The table below lists longitudinal speed of sound and elastic constant C11 for 12 crystals of space group I-4m2 that contain sulfur, calculated with Stillinger-Weber in LAMMPS.

| crystal | longitudinal speed of sound (km/s) | C11 (GPa) |
|---|---|---|
| Hg3Se2S | 3.22 | 86.5 |
| Hg3SeS2 | 3.41 | 94.7 |
| Hg7Se2S5 | 3.44 | 96.0 |
| Cd2HgSe2S | 3.85 | 97.0 |
| Hg5SeS4 | 3.49 | 98.3 |
| Zn2HgSe2S | 4.14 | 99.0 |
| Zn4HgS5 | 4.53 | 104.0 |
| Cd3Se2S | 4.31 | 104.1 |
| ZnCd2Se2S | 4.42 | 113.2 |
| Zn3Se2S | 4.94 | 115.3 |
| Zn5Se2S3 | 5.03 | 121.4 |
| ZnCd2S3 | 5.00 | 131.2 |

Of all entries, Zn5Se2S3 shows the highest longitudinal speed of sound (5.03 km/s) and Hg3Se2S the lowest (3.22 km/s). There is a tendency for elastic constant C11 and longitudinal speed of sound to go up together, with some exceptions. For Hg5SeS4 and Cd2HgSe2S the order is different: Hg5SeS4 has the higher elastic constant C11 (98.3 GPa versus 97.0 GPa), while its longitudinal speed of sound (3.49 km/s) is lower than that of Cd2HgSe2S (3.85 km/s).